Listed below are 7 crystals that contain oxygen with their band gaps, as computed with EV93 in VASP. The crystal structures were relaxed beforehand with HSE06+D3, a different method from the one used for these values. Values of the mean atomic mass were not calculated but follow from the composition stated in the formula.

| crystal | structure | band gap (eV) | mean atomic mass (u) |
|---|---|---|---|
| CO2 | P4_2/mnm | 6.93 | 15 |
| CO2 | Pbcn | 6.92 | 15 |
| CO2 | Cmce | 6.98 | 15 |
| CO2 | rutile | 6.94 | 15 |
| CO2 | Pa-3 | 7.19 | 15 |
| SO2 | Aea2 | 3.03 | 21 |
| HgO | Pnma | 1.55 | 108 |

The band gap tends to fall as the mean atomic mass rises across the table.